We calculated shear modulus and maximum zone-centre phonon frequency without LO shift for 9 crystals that contain tin. The method was PET-OMAD-S. The program was UPET. The results are listed below.

```
crystal,shear modulus (GPa),"max. phonon at Γ, no LO shift (cm⁻¹)"
YGaSn (P-62m),20,185
Pd2SnBi (P-6m2),25,199
MgAuSn (half-Heusler),31,212
Ag2HgSnTe3S (Cc),12,288
ZrTiSn2S8 (C2/m),25,336
Si2Sn (P3m1),33,447
Ge7Sn3C2 (Cm),35,608
Mg2SiSnN4 (I-4),71,755
MoSnO4F2 (Pmmm),69,926
```

The shear modulus ranges from 12 GPa for Ag2HgSnTe3S to 71 GPa for Mg2SiSnN4. Where the shear modulus is higher, the maximum zone-centre phonon frequency without LO shift is usually higher too. Compare Pd2SnBi with Ag2HgSnTe3S. The shear modulus of Pd2SnBi, 25 GPa, is higher than the 12 GPa of Ag2HgSnTe3S. The maximum zone-centre phonon frequency without LO shift of Pd2SnBi, 199 cm⁻¹, is lower than the 288 cm⁻¹ of Ag2HgSnTe3S. This goes against the tendency.